Each row below is one of 6 rubidium-doped crystals, with its distance to the site's neighbours, change in volume per atom and density of states near the Fermi level as calculated by VASP 6.6.1 using PBEsol.

| crystal | crystal structure | defect | mean distance to neighbours (Å) | change in volume (%) | DOS within 0.4 eV of the Fermi level (states/eV per atom) |
|---|---|---|---|---|---|
| BaRh2 | cubic Laves | Rb-doped, cell of 24 atoms | 3.282 | 0.2 | 1.5 |
| CsO2 | I4/mmm | Rb-doped, cell of 24 atoms | 2.990 | -1.9 | 1.4 |
| KNi2Se2 | I4/mmm | Rb-doped, cell of 25 atoms | 3.624 | 1.2 | 1.1 |
| CsFe2SiAs | I4mm | Rb-doped, cell of 25 atoms | 3.584 | -0.9 | 0.8 |
| BaIr2P2 | I4/mmm | Rb-doped, cell of 25 atoms | 3.610 | 0.8 | 0.4 |
| BaSrSi4 | P2/m | Rb-doped, cell of 24 atoms | 3.264 | 0.7 | 0.3 |

At the upper end of the change in volume per atom range is Rb-doped KNi2Se2, with 1.2 %. At the lower end is Rb-doped CsO2, with -1.9 %. There is a general trend in the table for the distance to the site's neighbours to be larger where the change in volume per atom is larger. One exception is Rb-doped BaSrSi4. Its change in volume per atom is larger than that of Rb-doped CsFe2SiAs (0.7 % against -0.9 %), yet its distance to the site's neighbours is smaller (3.264 Å against 3.584 Å). Of the crystals in the table, 3 contain barium. Their mean change in volume per atom is 0.6 %, while the rest average -0.5 %.